Calculations with the unnamed code at the r2SCAN level supply the ionisation energy and band gap of the 8 films with (11-20) faces assembled in the table.

```
crystal             crystal structure   film  ionisation energy (eV)  band gap (eV)
Zn2BeTeSe2(11-20)                P3m1  9.9 Å                     5.8          2.453
Al2In2P3N(11-20)                 P3m1  7.7 Å                     5.6          1.464
HgZnTe2(11-20)                    R3m  6.7 Å                     5.3          1.391
Ga2AsP(11-20)                     R3m  9.8 Å                     5.3          1.144
Al4Sb3As(11-20)                   R3m  8.5 Å                     5.2          1.135
Ga3InSb2As2(11-20)               P3m1  6.4 Å                     5.2          0.656
NaSnP(11-20)                   P6_3mc  9.8 Å                     3.9          0.343
YAlInN3(11-20)                   P3m1  6.5 Å                     3.9          0.252
```

On the whole, the band gap and the ionisation energy rise together: where the band gap is larger, the ionisation energy is usually higher too. The band gap spans the range from 0.252 eV for YAlInN3(11-20) to 2.453 eV for Zn2BeTeSe2(11-20).